Below are 14 crystals that contain vanadium. Their degree of spin polarisation near the Fermi level, density of states near the Fermi level and net spin moment per atom come from calculations with PBEsol in FLEUR. The crystal structures were relaxed with r2SCAN before these calculations.

```
crystal    structure  degree of spin polarisation (%)  DOS within 0.2 eV of the Fermi level (states/eV per atom)  net moment per atom (μB)
VAu           P4/nmm                             12.0                                                      1.101                     0.267
VPt4Ge         P-6m2                             30.4                                                      0.955                     0.194
Hf3V2N5         Immm                             32.1                                                      0.538                     0.299
VCu8          I4/mmm                             37.9                                                      0.726                     0.278
HfNbV2N4      P4/mmm                             38.0                                                      0.729                     0.248
VAg8          I4/mmm                             49.0                                                      0.705                     0.380
VRh2Sn        I4/mmm                             63.4                                                      0.908                     0.331
Sr2VO4        I4/mmm                             83.9                                                      0.325                     0.115
VPb2O4        I4/mmm                             86.0                                                      0.307                     0.134
VO2         P4_2/mnm                             89.3                                                      0.513                     0.331
VO2           rutile                             89.9                                                      0.511                     0.332
NbVO4           Cmmm                             92.0                                                      0.665                     0.330
MgVN2           P3m1                             99.5                                                      0.424                     0.250
Cs2NaVCl6      Fm-3m                            100.0                                                      0.759                     0.200
```

There is no clear trend between density of states near the Fermi level and net spin moment per atom in this set of crystals. VAg8 has the largest net spin moment per atom in the table, at 0.380 μB. Sr2VO4 has the smallest net spin moment per atom, at 0.115 μB.